For 19 crystals that contain silicon, the densities of states near the Fermi level were calculated with PBE, using FLEUR, and the results are collected in the table. Structural relaxation was not part of these runs. It had been done before, with r2SCAN. The mean atomic mass in the table is not a calculated result but follows directly from the formula.

```
crystal         structure  mean atomic mass (u)  DOS within 0.2 eV of the Fermi level (states/eV per atom)
Ta2SiGe              Pmmm                 115.7                                                      0.433
Zr2TiPdSi4             Pm                  56.1                                                      0.536
ZrTi3Si2Ge2            Pm                  54.5                                                      0.429
HfTi2NbSi4           Pmmm                  59.9                                                      0.580
WSi2               P6/mmm                  80.0                                                      0.418
Si2Sn        antifluorite                  58.3                                                      0.594
HfTi3Si4             Pmmm                  54.3                                                      0.533
SiGe2C              P-4m2                  46.3                                                      0.057
HfWSi                I4mm                 130.1                                                      0.453
Ti3Pd3Si2Ge         P-62m                  65.7                                                      0.535
TaSiGe             P3_212                  93.9                                                      0.350
NiSi                 Pnma                  43.4                                                      0.279
Si2Sn               P-3m1                  58.3                                                      0.243
Si3C               P2_1/m                  24.1                                                      0.152
PtSi                 Pnma                 111.6                                                      0.240
Ti2V2PdSi3           Pmmm                  48.5                                                      0.745
HfVSi2               R-3m                  71.4                                                      0.837
TiVSi2Ge2            F222                  50.0                                                      0.348
HfMoSi2              Pmm2                  82.7                                                      0.448
```

The density of states near the Fermi level spans from 0.057 states/eV per atom for SiGe2C to 0.837 states/eV per atom for HfVSi2. For this set of crystals, knowing the density of states near the Fermi level says little about the mean atomic mass. Splitting the table into the 3 crystals that contain vanadium and the rest gives mean density of states near the Fermi level values of 0.643 states/eV per atom and 0.393 states/eV per atom. HfWSi and HfMoSi2 have nearly the same density of states near the Fermi level, 0.453 states/eV per atom and 0.448 states/eV per atom, but clearly different mean atomic mass: 130.1 u against 82.7 u.